### Calculated ionisation energy, electron affinity and band gap for films with (110) faces

Here are 13 films with (110) faces with their ionisation energy, electron affinity and band gap. The values were calculated with r2SCAN+D4, using the unnamed plane-wave code.

```
crystal      crystal structure                     film  ionisation energy (eV)  electron affinity (eV)  band gap (eV)
Ag2O3(110)                Fdd2                   16.2 Å                    6.34                   6.069            0.3
ZnCdO2(110)             P4/mmm                    4.5 Å                    4.72                   4.293            0.4
BP(110)            zinc blende                    9.6 Å                    5.77                   5.045            0.7
CdTe(110)          zinc blende                    7.0 Å                    5.48                   3.564            1.9
Cd2SeS(110)              I-42d                    8.4 Å                    6.12                   4.178            1.9
BeTe(110)          zinc blende                    9.9 Å                    5.52                   3.531            2.0
MgZnO2(110)             P4/mmm                   17.0 Å                    4.59                   2.591            2.0
ZnTe(110)          zinc blende                   13.1 Å                    5.40                   3.201            2.2
AgGaS2(110)              I-42d                    6.1 Å                    6.17                   3.794            2.4
MgO(110)             rock salt                    9.0 Å                    4.83                   2.150            2.7
ThSiO4(110)           I4_1/amd                   10.1 Å                    7.27                   2.521            4.7
CsCl(110)                    –  14 Å, Cl at the surface                    5.67                   0.484            5.2
MgF2(110)               rutile                   13.1 Å                    9.37                   2.408            7.0
```

The band gap ranges from 0.3 eV for Ag2O3(110) up to 7.0 eV for MgF2(110). There is a tendency for a larger band gap to go with a smaller electron affinity. It is a tendency, not a strict rule.

The tendency does not hold for AgGaS2(110) and MgZnO2(110). Although AgGaS2(110) has a larger band gap (2.4 eV against 2.0 eV), its electron affinity (3.794 eV) is larger than that of MgZnO2(110) (2.591 eV). If you separate out the 3 crystals that contain magnesium, their mean band gap is 3.9 eV, compared with 2.2 eV for the rest.